**Calculated maximum atomic spin moments of crystals that contain cobalt**

Using VASP 6.6.1, the maximum atomic spin moments of 10 crystals that contain cobalt were calculated with r2SCAN. The results are set out in the table below. The geometries were not relaxed with the method used here but beforehand with PBE+U. Unlike the other columns, the mean atomic mass was not calculated but taken from the formula.

```
crystal             mean atomic mass (u)  max. spin moment of an atom (μB)
Sr3Ta2CoO9 (C2)                    55.18                               2.7
Na3CoP2O8 (C2/c)                   22.70                               3.1
K2Co2Sb2O7 (C2/m)                  42.43                               2.9
ZnCrCoO4 (Imma)                    34.33                               2.9
BaLa2CoO5 (P4/mbm)                 61.56                               2.6
CaCo2Si2O8 (P1)                    26.32                               3.0
LiMn3CoO8 (R-3m)                   27.59                               3.0
Cs4CoGe2O7 (P-1)                   60.56                               2.6
LuCoF6 (P4_2/mcm)                  43.49                               3.3
NaVCoF6 (P321)                     27.43                               2.8
```

By and large, the mean atomic mass falls as the maximum atomic spin moment rises in this table, so that a larger maximum atomic spin moment usually means a lower mean atomic mass. Not every pair fits, however. For LuCoF6 and NaVCoF6 the maximum atomic spin moment is 3.3 μB and 2.8 μB, and the mean atomic mass is 43.49 u and 27.43 u, so the larger maximum atomic spin moment here goes with the higher mean atomic mass.